The table below lists net spin moment per atom and work function for 8 films that contain ruthenium, calculated with PBE in SIESTA. The calculations used structures previously relaxed with PBEsol.

```
crystal       crystal structure                     film  net moment per atom (μB)  work function (eV)
CoRu3(100)                 Imm2                    4.0 Å                     0.459                 4.1
CoRuSi2(100)               P2_1                   13.7 Å                     0.064                 4.3
Mn2RuSi(110)              F-43m                    4.0 Å                     1.566                 4.4
CaRuO3(100)                Pnma                   11.1 Å                     0.326                 4.4
Fe2NiRu(110)             P4/mmm                    4.2 Å                     1.538                 4.4
CoNiRu2(110)               Pmmm                    8.4 Å                     0.365                 4.9
Ni3Ru2(001)                   –   9 Å, Ru at the surface                     0.215                 5.0
Co2Ru(0001)                   –  12 Å, Ru at the surface                     0.940                 5.1
```

Across these crystals, net spin moment per atom and work function vary without a clear connection. Work function is largest for Co2Ru(0001) (5.1 eV) and smallest for CoRu3(100) (4.1 eV).